### Calculated elastic constant C13 and Debye temperature of crystals of space group I4_1md

Listed here are 11 crystals of space group I4_1md with their elastic constant C13 and Debye temperature, calculated with PBEsol in VASP 6.6.1.

| crystal | C13 (GPa) | elastic Debye temperature (K) |
|---|---|---|
| TiRuO4 | 205.5 | 634.77 |
| TaN | 164.9 | 629.83 |
| TiMoN | 134.9 | 517.03 |
| TiMoC | 112.1 | 498.71 |
| TiWN | 177.3 | 491.42 |
| MoAs | 152.1 | 421.56 |
| Al2TeS2 | 15.0 | 279.03 |
| Ga2TeS2 | 13.4 | 239.66 |
| BaPdTe | 44.4 | 203.60 |
| CaPdTe | 55.9 | 195.48 |
| Ga2TeSe2 | 10.3 | 194.24 |

The Debye temperature is highest for TiRuO4 and lowest for Ga2TeSe2. Crystals with a higher elastic constant C13 mostly have a higher Debye temperature as well. Compare TiWN and TiMoN. The elastic constant C13 is 177.3 GPa for TiWN and 134.9 GPa for TiMoN. The Debye temperature of TiWN, 491.42 K, is nevertheless lower than that of TiMoN, 517.03 K. Crystals that contain tellurium (5 of them) have a mean Debye temperature of 222.40 K, compared with 532.22 K for the others.